Below are mean nearest-neighbour distance, band gap, density and formation energy for 8 crystals that contain beryllium. All numbers come from PBE calculations run in Quantum ESPRESSO.

```
crystal	mean nearest-neighbour distance (Å)	band gap (eV)	density (g/cm³)	formation energy (eV/atom)
MgBe7 (P-6m2)	2.275	0.00	1.88	0.256
Be2CdGe2 (P4/nmm)	2.490	0.00	5.75	0.266
TiBe12 (I4/mmm)	2.161	0.00	2.32	-0.145
NaBe2Ge2 (P4/nmm)	2.483	0.00	3.93	0.066
La2Be3As4 (P-6m2)	2.392	0.00	4.56	-0.584
BeCd2Hg2Te5 (R3m)	2.748	0.00	6.24	-0.247
MgBeS4 (P2_1/c)	2.213	2.02	2.70	-0.646
Zn4BeS5 (I-4m2)	2.292	2.41	3.79	-0.843
```

A higher density tends to come with a larger mean nearest-neighbour distance in this set. Not every pair fits. TiBe12 has 2.32 g/cm³ for the density and MgBe7 has 1.88 g/cm³, but the mean nearest-neighbour distance of TiBe12 (2.161 Å) is smaller than that of MgBe7 (2.275 Å). Between MgBe7 (1.88 g/cm³) and BeCd2Hg2Te5 (6.24 g/cm³) lies the whole spread of density in this table. Usually PBE gives band gaps below the measured ones. PBE usually gives volumes slightly larger than measured, and so densities slightly too low.